## Calculated values of distance to the site's neighbours and change in volume per atom across point defects in crystals that contain beryllium

Using PBEsol as implemented in the unnamed code, we computed the distance to the site's neighbours and change in volume per atom of 13 point defects in crystals that contain beryllium. The table below summarizes these values.

| crystal | crystal structure | defect | mean distance to neighbours (Å) | change in volume (%) |
|---|---|---|---|---|
| TiBe3 | R-3m | 11.1% V | 2.7168 | -1.06 |
| BeSe | zinc blende | Bi-doped, cell of 54 atoms | 2.7156 | 3.42 |
| BeAu | P2_13 | Ga-doped, cell of 32 atoms | 2.6103 | -0.21 |
| BeCdHgSe3 | P3m1 | Au-doped, cell of 24 atoms | 2.5419 | -1.80 |
| BeTe | zinc blende | Sn-doped, cell of 54 atoms | 2.4820 | 0.05 |
| Mg2Zn2BeS5 | R3m | Sb-doped, cell of 40 atoms | 2.4815 | 2.02 |
| BeCd5Se3S3 | P3m1 | P-doped, cell of 48 atoms | 2.4707 | -0.07 |
| BeSnAs2 | I-42d | Si-doped, cell of 32 atoms | 2.4063 | -1.86 |
| BeCdSn2As4 | I-42m | Li-doped, cell of 40 atoms | 2.4031 | 1.14 |
| BeCdGe2P4 | I-4 | Ag-doped, cell of 40 atoms | 2.4017 | -0.70 |
| BeS | zinc blende | Sb-doped, cell of 54 atoms | 2.3345 | 1.79 |
| Be3P2 | Ia-3 | Cu-doped, cell of 40 atoms | 2.2878 | 0.13 |
| BeAg2SnS4 | I-4 | V-doped, cell of 32 atoms | 2.2247 | -2.28 |

The values of the change in volume per atom span from -2.28 %, found for V-doped BeAg2SnS4, to 3.42 %, found for Bi-doped BeSe. The distance to the site's neighbours does not follow the change in volume per atom in any evident way across this set.